Calculated values of bulk modulus, band gap, mean nearest-neighbour distance and Young's modulus for 6 crystals that contain caesium follow. All runs used r2SCAN+rVV10 in the unnamed code.

| crystal | bulk modulus (GPa) | band gap (eV) | mean nearest-neighbour distance (Å) | Young's modulus (GPa) |
|---|---|---|---|---|
| Cs2AgAuO2 (Fmmm) | 28.14 | 1.660 | 2.329 | 27.8 |
| Cs4AgAu3O4 (Fmm2) | 28.86 | 1.597 | 2.334 | 28.9 |
| Cs4Ag3AuO4 (Fmm2) | 27.34 | 1.716 | 2.336 | 27.1 |
| CsAgO (I4/mmm) | 26.60 | 1.796 | 2.346 | 26.1 |
| CsAuO (I4/mmm) | 29.60 | 1.549 | 2.346 | 29.8 |
| Cs2TiBr3Cl3 (R3m) | 15.37 | 1.892 | 2.701 | 21.2 |

The band gap is largest for Cs2TiBr3Cl3 (1.892 eV) and smallest for CsAuO (1.549 eV). Sorted by Young's modulus, the crystals fall in exactly the reverse order of that by band gap.